Calculated band gaps for crystals that contain oxygen

We calculated the band gaps of 11 crystals that contain oxygen with PBEsol. The calculations were run in Quantum ESPRESSO 7.5, and the results are collected in the table below. Unlike the other columns, the mean atomic mass was not calculated but simply taken from the formula.

```
crystal    structure  mean atomic mass (u)  band gap (eV)
ZrHf2VO8        Cmmm                    52            0.0
VOF           P2_1/c                    29            0.0
MgZn2GeO4       Ima2                    36            1.0
VPbO3           P4mm                    61            0.0
SrSc2ZrO6        R32                    36            3.1
WSeO6           P4mm                    45            0.3
LiLaSb2O7      I-4m2                    46            0.2
SnPbBr2O        Immm                   100            1.3
Sr2YVO6        Fm-3m                    41            1.4
Pb6O           P-31c                   180            0.0
TiV2WO8           Pm                    38            0.0
```

Sorting the table by the band gap leaves the mean atomic mass without any clear pattern.